Results for films with (11-20) faces: ionisation energy, electron affinity and minimum direct gap

Calculations with revPBE in GPAW 26.7.0 were made for 7 films with (11-20) faces, and the ionisation energy, electron affinity and minimum direct gap obtained from them are listed below. Before these calculations, the structures had been relaxed with a different method, LDA.

| crystal | crystal structure | film | ionisation energy (eV) | electron affinity (eV) | minimum direct gap (eV) |
|---|---|---|---|---|---|
| CdHgSeS(11-20) | P3m1 | 8.4 Å | 5.59 | 4.2 | 1.4 |
| BeGeAs2(11-20) | R3m | 3.8 Å | 5.13 | 4.1 | 1.4 |
| Si3GeSnC3(11-20) | P3m1 | 8.3 Å | 4.23 | 4.1 | 0.2 |
| Al2BiAs(11-20) | R3m | 8.4 Å | 4.61 | 3.9 | 1.1 |
| AlGaPN(11-20) | P3m1 | 8.6 Å | 4.81 | 3.5 | 1.4 |
| LiTaO3(11-20) | R3c | 10.2 Å | 6.77 | 3.4 | 3.4 |
| ZnCdSe2(11-20) | R3m | 4.1 Å | 5.58 | 3.1 | 2.5 |

The values of the minimum direct gap spanned the range between Si3GeSnC3(11-20), with 0.2 eV, and LiTaO3(11-20), with 3.4 eV. The ionisation energy and the minimum direct gap went largely together: a higher ionisation energy usually came with a larger minimum direct gap. An exception was found in CdHgSeS(11-20) and ZnCdSe2(11-20). Although the ionisation energy was higher for CdHgSeS(11-20) (5.59 eV) than for ZnCdSe2(11-20) (5.58 eV), the minimum direct gap of CdHgSeS(11-20) was smaller: 1.4 eV against 2.5 eV.